**Calculated mean nearest-neighbour distance and minimum direct gap of films with (001) faces**

For 9 films with (001) faces, we calculated the mean nearest-neighbour distance and minimum direct gap with PBEsol, using VASP, and gathered the results in the table.

| crystal | crystal structure | film | mean nearest-neighbour distance (Å) | minimum direct gap (eV) |
|---|---|---|---|---|
| KHgSe(001) | C2/m | 21.7 Å | 2.926 | 0.9 |
| BaO(001) | rock salt | 14.0 Å | 2.654 | 2.1 |
| TaAlO4(001) | P2/c | 4.9 Å | 1.833 | 2.7 |
| SrMgS2(001) | – | 10 Å, Sr at the surface | 2.606 | 1.9 |
| SrCaPdO3(001) | – | 13 Å, Ca at the surface | 2.142 | 0.4 |
| MoPbO4(001) | I4_1/a | 12.0 Å | 1.897 | 2.6 |
| CdSb(001) | Pbca | 4.3 Å | 2.734 | 1.2 |
| SnF2(001) | P4_12_12 | 10.2 Å | 2.102 | 2.8 |
| ZrO2(001) | I4_1/amd | 5.3 Å | 2.067 | 3.7 |

Of all the crystals here, ZrO2(001) has the largest minimum direct gap (3.7 eV) and SrCaPdO3(001) the smallest (0.4 eV). Here minimum direct gap and mean nearest-neighbour distance pull in opposite directions. Where the minimum direct gap is larger, the mean nearest-neighbour distance is usually smaller. The trend does not hold for BaO(001) and SrCaPdO3(001). With 2.1 eV against 0.4 eV, BaO(001) is the one whose minimum direct gap is larger, but its mean nearest-neighbour distance is larger (2.654 Å against 2.142 Å). The same thing happens with SnF2(001) and MoPbO4(001). With 2.8 eV, SnF2(001) has the larger minimum direct gap of the two (MoPbO4(001) has 2.6 eV), and still its mean nearest-neighbour distance is larger, at 2.102 Å against 1.897 Å for MoPbO4(001).